### A table of extinction coefficient at 193 nm, shear modulus and Debye temperature for crystals of three elements

We calculated the extinction coefficient at 193 nm, shear modulus and Debye temperature of 10 crystals of three elements with PBEsol, using VASP, and collected the results in the table below.

```
crystal	structure	extinction coefficient at 193 nm	shear modulus (GPa)	elastic Debye temperature (K)
CdCN2	R-3m	1.194	24.2	320
CuInS2	I-42d	1.833	26.6	285
MgSiAs2	I-42d	2.524	27.0	320
MgAs3P	Pc	2.542	28.1	305
Sn2TeSe	P4/mmm	1.849	28.2	227
Mg2AsP7	P1	2.786	35.4	430
Li2GaRh	F-43m	1.109	39.1	363
CuAsN2	I-42d	1.329	68.3	495
AlCuO2	P6_3/mmc	0.789	82.2	620
MoSiGe	P3_212	3.653	136.3	573
```

The highest extinction coefficient at 193 nm belongs to MoSiGe (3.653), the lowest extinction coefficient at 193 nm to AlCuO2 (0.789). Sorting by extinction coefficient at 193 nm leaves the Debye temperature scattered without a visible pattern. In the table, 3 crystals contain magnesium. Their mean extinction coefficient at 193 nm is 2.617, compared with 1.679 for the rest.